Below are the shear modulus, volume per atom and minimum direct gap of 7 crystals of space group Immm. All values come from PBEsol calculations run in VASP.

| crystal | shear modulus (GPa) | volume per atom (Å³) | minimum direct gap (eV) |
|---|---|---|---|
| K3Na2Cl5 | 11 | 27.08 | 4.926 |
| HfSi3O8 | 148 | 9.04 | 3.527 |
| Li2AgCl3 | 16 | 17.93 | 3.508 |
| Sc2TaNbO8 | 94 | 11.80 | 2.291 |
| KAg2Cl3 | 6 | 23.01 | 1.503 |
| K2MgO2 | 13 | 17.92 | 1.137 |
| Mg3Zn2Se5 | 38 | 19.50 | 0.430 |

There is an inverse tendency: where the shear modulus is higher, the volume per atom is usually smaller. Mg3Zn2Se5 is an exception to this: its shear modulus is higher than that of K2MgO2 (38 GPa against 13 GPa), yet its volume per atom is larger (19.50 Å³ against 17.92 Å³). HfSi3O8 shows the highest shear modulus in the table (148 GPa). The lowest shear modulus belongs to KAg2Cl3 (6 GPa). Crystals that contain oxygen, 3 in total, average 85 GPa in shear modulus, compared with 18 GPa for the remaining ones.